Computed density and volume per atom of crystals that contain oxygen

This table covers 10 crystals that contain oxygen. For each crystal it gives density and volume per atom, as calculated with PET-OMAD-S+D3(BJ) in UPET.

```
crystal            density (g/cm³)  volume per atom (Å³)
P2O3 (Fd-3m)                   2.3                 15.72
TiSO5 (Pnma)                   2.8                 13.55
SiO2 (I4_1/amd)                3.9                  8.51
CuScO2 (R-3m)                  4.8                 12.27
HfTiSi2O8 (Pmmm)               5.9                  9.58
LaOF (R-3m)                    6.0                 16.03
BaSrZnMoO6 (R-3m)              6.4                 12.49
TaAlO4 (C2/m)                  6.5                 11.65
GaBiTeO6 (P312)                7.2                 12.89
Sr2TaBiO6 (R-3)                7.7                 14.34
```

In this table the volume per atom and the density show no clear relation. The mean atomic mass, in u, is divided by the volume per atom, in Å³. The factor 1.6605 converts the result to g/cm³. This quotient is the density. The density is highest for Sr2TaBiO6 (7.7 g/cm³). It is lowest for P2O3 (2.3 g/cm³).